Unnamed-code calculations at the HSE06 level supplied the band gaps of the 12 crystals that contain titanium collected here. Before these calculations, the crystal structures were relaxed with PBE. The mean atomic mass is not a calculated result. It follows directly from the chemical formula. Some of the crystals in this list exist only on paper, and calculations of this kind do not reveal which of them can be made.

```
crystal        structure  mean atomic mass (u)  band gap (eV)
Sr2ZrTiO6           I4/m                    41            4.1
PbTiO3              I4/m                    61            3.7
ZrTiPb2O6           Pmm2                    65            3.7
Sr2ZrTiO6           P4mm                    41            3.4
Ba2ZrTiO6           P4mm                    51            3.3
Sr2ZrTiO6         P4/mmm                    41            3.3
HfTi2Pb3O9          P4mm                    69            3.1
NaLaTi4Pb2O12      P-42m                    48            2.9
KTi2AlO6          P4/mmm                    26            2.3
ZrTi3TaN5           I4mm                    49            0.0
ZrTi6MoS16          Immm                    41            0.0
Ba2TiRuO6         P4/mmm                    52            0.0
```

There is no obvious trend linking mean atomic mass to band gap among these crystals. A mean band gap of 3.6 eV for the 3 crystals that contain strontium stands against 2.1 eV for all the others. A close match in mean atomic mass does not guarantee one in band gap. Ba2ZrTiO6 (51 u) and Ba2TiRuO6 (52 u) show this, with band gaps of 3.3 eV and 0.0 eV.